Results for crystals of space group R-3m: density of states near the Fermi level, maximum atomic spin moment and degree of spin polarisation near the Fermi level

In this round I calculated density of states near the Fermi level, maximum atomic spin moment and degree of spin polarisation near the Fermi level for 8 crystals of space group R-3m using VASP 6.6.1 with r2SCAN, and I list the values here. I did not relax the structures in this step. They come from an earlier relaxation with PBE. The mean atomic mass column is taken from the formulas and not from any of the runs.

\begin{tabular}{lrrrr}
\hline
crystal & mean atomic mass (u) & DOS within 0.2 eV of the Fermi level (states/eV per atom) & max. spin moment of an atom (μB) & degree of spin polarisation (\%) \\
\hline
PrY & 114.91 & 3.13 & 2.183 & 61.3 \\
Fe5Co3Pt2 & 84.62 & 0.88 & 3.167 & 68.7 \\
Fe4Pt & 83.69 & 0.50 & 2.984 & 49.5 \\
Fe4Ni & 56.41 & 0.63 & 2.900 & 58.7 \\
Fe4Pd & 65.96 & 0.63 & 2.985 & 60.3 \\
ZrCr4N5 & 36.92 & 0.11 & 2.889 & 39.3 \\
AlCo & 42.96 & 0.77 & 1.264 & 55.4 \\
CoCu & 61.24 & 0.52 & 1.892 & 47.7 \\
\hline
\end{tabular}

I see a general tendency for a higher density of states near the Fermi level to go with a higher degree of spin polarisation near the Fermi level. The trend fails for AlCo and Fe4Pd. AlCo leads in density of states near the Fermi level, 0.77 states/eV per atom to 0.63 states/eV per atom, and yet its degree of spin polarisation near the Fermi level of 55.4 % is lower than the 60.3 % of Fe4Pd.

Averaged over the 4 crystals that contain iron, the degree of spin polarisation near the Fermi level is 59.3 %. For the rest it is 50.9 %. The degree of spin polarisation near the Fermi level shows no steady direction along Fe4Ni 58.7 %, Fe4Pd 60.3 %, Fe4Pt 49.5 %, where one element is replaced by the next one down its group.